Calculations with r2SCAN in GPAW provide the density and lattice parameter a of 8 crystals with the Heusler structure that contain bismuth, which are given in the table below. The mean atomic mass follows from the formula and is therefore not a calculated result.

| crystal | density (g/cm³) | mean atomic mass (u) | a (Å) |
|---|---|---|---|
| TiCo2Bi | 10.8 | 93.68 | 6.14 |
| CuAu2Bi | 14.1 | 166.62 | 6.79 |
| NaLi2Bi | 4.8 | 61.46 | 6.97 |
| CuHg2Bi | 12.1 | 168.43 | 7.18 |
| LiHg2Bi | 10.3 | 154.28 | 7.37 |
| NaHg2Bi | 9.9 | 158.29 | 7.51 |
| CsNa2Bi | 4.7 | 96.97 | 8.21 |
| CsK2Bi | 4.1 | 105.02 | 8.78 |

As the density increases, the lattice parameter a mostly decreases. LiHg2Bi and NaLi2Bi form an exception: with density values of 10.3 g/cm³ and 4.8 g/cm³, the lattice parameter a of LiHg2Bi (7.37 Å) is larger than that of NaLi2Bi (6.97 Å). The lattice parameter a ranges from 6.14 Å for TiCo2Bi to 8.78 Å for CsK2Bi.